## Crystals that contain phosphorus: densities of states near the Fermi level

The following table contains densities of states near the Fermi level for 14 crystals that contain phosphorus. The values were calculated with PySCF 2.15.1 at the PBE level. Unlike the other values, the mean atomic mass follows from the chemical formula.

| crystal | structure | DOS within 0.2 eV of the Fermi level (states/eV per atom) | mean atomic mass (u) |
|---|---|---|---|
| Al2Ga2PN3 | P3m1 | 0.058 | 33.3 |
| Ta2AsP | Imm2 | 0.136 | 116.9 |
| AlP | P6_3/mmc | 0.141 | 29.0 |
| WP2 | Cmc2_1 | 0.186 | 81.9 |
| AlIn2BiP2 | P3m1 | 0.204 | 87.9 |
| AlIn2SbP2 | I4mm | 0.340 | 73.4 |
| WP | WC type | 0.397 | 107.4 |
| MoP | WC type | 0.401 | 63.5 |
| WP | Pnma | 0.404 | 107.4 |
| BaP2 | P6/mmm | 0.425 | 66.4 |
| LaRu2P2 | I4/mmm | 0.495 | 80.6 |
| GaP | rock salt | 0.551 | 50.3 |
| WP | P6_3/mmc | 0.967 | 107.4 |
| WP | rock salt | 1.028 | 107.4 |

Of all entries, the density of states near the Fermi level is highest for WP (rock salt) (1.028 states/eV per atom) and lowest for Al2Ga2PN3 (0.058 states/eV per atom). For these crystals, the mean atomic mass cannot be judged from the density of states near the Fermi level, as no clear trend is seen. The mean density of states near the Fermi level amounts to 0.186 states/eV per atom among the 4 crystals that contain aluminium and to 0.499 states/eV per atom among the rest. Although WP (WC type) and MoP have almost equal densities of states near the Fermi level, 0.397 states/eV per atom and 0.401 states/eV per atom, their mean atomic masses are clearly different, at 107.4 u and 63.5 u.